Effective electron mass and effective hole mass of crystals of four elements

The table gives effective electron mass and effective hole mass for 10 crystals of four elements, calculated with LAK in VASP 6.6.1. Before these calculations, all structures had been relaxed with r2SCAN. Unlike the other columns, mean atomic mass is taken from the formula, not calculated.

```
crystal        structure  electron mass (mₑ)  mean atomic mass (u)  hole mass (mₑ)
ScGe4Bi3Te10          Pm               0.164                 124.4           0.168
Al3In2As3P2          R3m               0.380                  59.7           0.320
SrZrAl2O6         P4/mmm               0.671                  32.9           0.825
Al2InBN4              Cm               0.303                  29.5           0.876
LaAl2BiO6         P4/nbm               0.593                  49.8           1.085
LaHfNO2       I2_12_12_1               0.685                  72.7           1.266
Ba2ZrTiO6         P4/mmm               0.701                  51.0           1.389
AlIn2AsN4            I-4               0.621                  48.4           1.479
AlGaSb4N6             Cm               1.008                  55.6           1.778
LaSn2BiO6            R-3               0.818                  68.1           1.923
```

As a rule, though not in every case, the crystals with a larger effective hole mass also have a larger effective electron mass. LaAl2BiO6 and SrZrAl2O6 go against this tendency. The effective hole mass of LaAl2BiO6 is 1.085 mₑ and that of SrZrAl2O6 is 0.825 mₑ, but the effective electron mass of LaAl2BiO6, 0.593 mₑ, is smaller than that of SrZrAl2O6, 0.671 mₑ.

Effective electron mass ranges from 0.164 mₑ for ScGe4Bi3Te10 to 1.008 mₑ for AlGaSb4N6. Averaged over the 3 crystals that contain indium, the effective electron mass is 0.435 mₑ, against 0.663 mₑ for the rest.